For 8 point defects in crystals that contain tantalum, the density of states near the Fermi level, change in volume per atom and distance to the site's neighbours were calculated with r2SCAN, using VASP 6.6.1. The values are given in the table below.

| crystal | crystal structure | defect | DOS within 0.4 eV of the Fermi level (states/eV per atom) | change in volume (%) | mean distance to neighbours (Å) |
|---|---|---|---|---|---|
| TaVN2 | Cm | 8.33% C | 0.175 | 0.350 | 2.0834 |
| TiTaC2 | R-3m | N-doped, cell of 28 atoms | 0.291 | -0.341 | 2.2205 |
| Ta4W2CN5 | Pm | S-doped, cell of 24 atoms | 0.306 | 3.939 | 2.3714 |
| TiTaAlC | P-3m1 | Mo-doped, cell of 32 atoms | 0.339 | -0.667 | 2.1155 |
| TaNb2CN2 | I4mm | P-doped, cell of 30 atoms | 0.367 | 3.571 | 2.4642 |
| Ta2Mo3C5 | P-6m2 | 20% O | 0.430 | 0.507 | 2.2647 |
| TaWMo2 | P2/m | 25% Zr | 0.491 | 1.040 | 2.8007 |
| TaV2 | cubic Laves | Zr-doped, cell of 24 atoms | 1.404 | 1.180 | 3.0289 |

As a rule, the crystals with the larger distance to the site's neighbours are also those with the larger change in volume per atom. An exception is found in TaWMo2 with 25% Zr and S-doped Ta4W2CN5: TaWMo2 with 25% Zr has the larger distance to the site's neighbours of the two (2.8007 Å against 2.3714 Å), yet its change in volume per atom is smaller than that of S-doped Ta4W2CN5 (1.040 % against 3.939 %).

S-doped Ta4W2CN5 is found to have the largest change in volume per atom in the table (3.939 %), while Mo-doped TiTaAlC has the smallest (-0.667 %). The mean change in volume per atom is 2.620 % among the 3 crystals that contain nitrogen and 0.344 % among those that do not.